This entry holds the volume per atom and density of 12 crystals of space group F-43m, as calculated with GFN1-xTB in tblite. The mean atomic mass column comes from the formulas, not from the calculations.

```
crystal     volume per atom (Å³)  mean atomic mass (u)  density (g/cm³)
Zr4CuAuSe8                  23.7                  89.8             6.28
Al2AsP                      21.4                  40.0             3.09
LiTi4CuS8                   17.3                  37.0             3.55
NaLiAg6I8                   35.7                 105.8             4.92
Ge7Sn8C                     25.9                  91.9             5.88
LiZr4CuS8                   20.3                  49.4             4.05
MgGa4CdO8                   11.6                  38.8             5.57
GaW4Se8                     19.9                 110.5             9.21
GaAlP2                      21.9                  39.7             3.00
AlInP2                      23.8                  50.9             3.55
ZrSi4GeN8                    9.8                  27.7             4.71
GaW4S8                      17.9                  81.7             7.58
```

Crystals with a higher mean atomic mass tend to have a larger volume per atom as well, though not in every case. For GaW4Se8 and AlInP2 the order is different: GaW4Se8 has the higher mean atomic mass (110.5 u versus 50.9 u), while its volume per atom (19.9 Å³) is smaller than that of AlInP2 (23.8 Å³). The volume per atom is largest for NaLiAg6I8, with 35.7 Å³, and smallest for ZrSi4GeN8, with 9.8 Å³.